We have now calculated the Young's modulus, elastic constant C33 and elastic constant C44 for 19 crystals that contain zirconium, using PBE in VASP 6.6.1, and the results are collected in the table.

```
crystal             Young's modulus (GPa)  C33 (GPa)  C44 (GPa)
ZrGeTe (P4/nmm)                     76.65         22       48.0
ZrRuSi2 (P4/mmm)                    82.13        245       56.2
ZrHfSi2 (P4/mmm)                   121.74        275       21.4
ZrHfO4 (I-4m2)                     124.39        218       25.9
ZrTaSi2 (R-3m)                     149.50        169      102.7
Zr2CuOs (P4/mmm)                   155.26        195       60.9
Zr2TiSiO8 (I-4m2)                  190.22        399       53.2
NaLaZr2O6 (P4/mmm)                 194.77        316       56.5
SrZr2SnO6 (P4/mmm)                 201.72        304       61.2
Ca2ZrHfO6 (P4/mmm)                 224.56        341       66.3
BaSrZr2O6 (P4/mmm)                 225.13        300       76.7
ZrFePdSi2 (I-4m2)                  227.27        307       86.0
Ba2ZrHfO6 (P4/mmm)                 241.12        302       89.5
ZrN (WC type)                      295.94        607       67.9
ZrWN (P3m1)                        299.70        414      104.7
Zr2HfN3 (I4/mmm)                   382.02        545      119.0
ZrTiC2 (P4/mmm)                    399.36        478      157.2
ZrTaN2 (P-6m2)                     411.03        562      130.9
ZrTaC2 (P4/mmm)                    482.55        615      180.5
```

As a rough rule here, the higher the Young's modulus, the higher the elastic constant C33. A case that breaks the pattern is Ba2ZrHfO6 next to Zr2TiSiO8. Its Young's modulus is higher, 241.12 GPa compared with 190.22 GPa, and still its elastic constant C33 is lower, 302 GPa compared with 399 GPa.